Computed values for crystals that contain cadmium: volume per atom, band gap on the k-point mesh, formation energy and maximum atomic spin moment

Calculations with PBE+U in VASP give the volume per atom, band gap on the k-point mesh, formation energy and maximum atomic spin moment of the 10 crystals that contain cadmium listed in the table below. A gap below 0.1 eV counts as zero.

| crystal | structure | volume per atom (Å³) | gap on the k-point mesh (eV) | formation energy (eV/atom) | max. spin moment of an atom (μB) |
|---|---|---|---|---|---|
| VCdB2O6 | P-1 | 10.4 | 1.68 | −2.458 | 1.03 |
| Cd3Ni9O16 | C2 | 11.2 | 0.00 | −1.075 | 1.79 |
| V2CdO4 | I4_1/a | 12.4 | 1.65 | −2.244 | 1.91 |
| CdNi11O16 | P-4m2 | 10.4 | 0.00 | −1.040 | 2.02 |
| CdCo7O8 | Cm | 12.7 | 0.68 | −1.288 | 2.65 |
| CdFe4O7 | C2/c | 14.4 | 2.80 | −1.606 | 4.20 |
| TlCdFeF6 | P-31c | 15.8 | 2.73 | −2.425 | 4.41 |
| MnCd3FeO5 | Cm | 12.7 | 0.00 | −1.480 | 4.60 |
| EuCdAu | Pnma | 26.3 | 0.00 | −0.619 | 6.75 |
| K2GdCdSb2 | Pmc2_1 | 32.2 | 0.00 | −0.492 | 7.03 |

Averaged over the 7 crystals that contain oxygen, the volume per atom comes to 12.0 Å³, compared with 24.8 Å³ for the rest. Crystals with a larger maximum atomic spin moment tend to have a larger volume per atom as well, though the rule is not without exceptions. One departure from the rule is found in CdNi11O16, whose maximum atomic spin moment of 2.02 μB is larger than the 1.79 μB of Cd3Ni9O16, while its volume per atom of 10.4 Å³ is smaller than the 11.2 Å³ of Cd3Ni9O16.